Results table: elastic constant C12 and Debye temperature of crystals that contain zinc

The table below lists the elastic constant C12 and Debye temperature of 10 crystals that contain zinc, calculated with MACE-MPA-0 in MACE.

| crystal | C12 (GPa) | elastic Debye temperature (K) |
|---|---|---|
| Mg2Zn3Se4S (R3m) | 40 | 267 |
| Zn5Te2SeS2 (R3m) | 33 | 242 |
| Zn4Se3S (Pm-3m) | 52 | 310 |
| Zn2InPN4 (I-4) | 108 | 519 |
| Ti3Zn (Cu3Au type) | 90 | 348 |
| Zn2AlGa3O8 (R-3m) | 121 | 564 |
| HfZn2O4 (spinel) | 120 | 364 |
| SrZn2AsP (P3m1) | 35 | 302 |
| ZnSe (zinc blende) | 47 | 265 |
| ZnSiCl6 (R-3) | 12 | 224 |

Of all entries, Zn2AlGa3O8 has the highest Debye temperature at 564 K, while ZnSiCl6 has the lowest at 224 K. As a general tendency, a higher Debye temperature goes with a higher elastic constant C12 in this table. Compare SrZn2AsP with ZnSe. The Debye temperature of SrZn2AsP is higher (302 K against 265 K), yet its elastic constant C12 (35 GPa) is lower than that of ZnSe (47 GPa). Averaged over the 4 crystals that contain selenium, the Debye temperature is 271 K, against 387 K for the rest.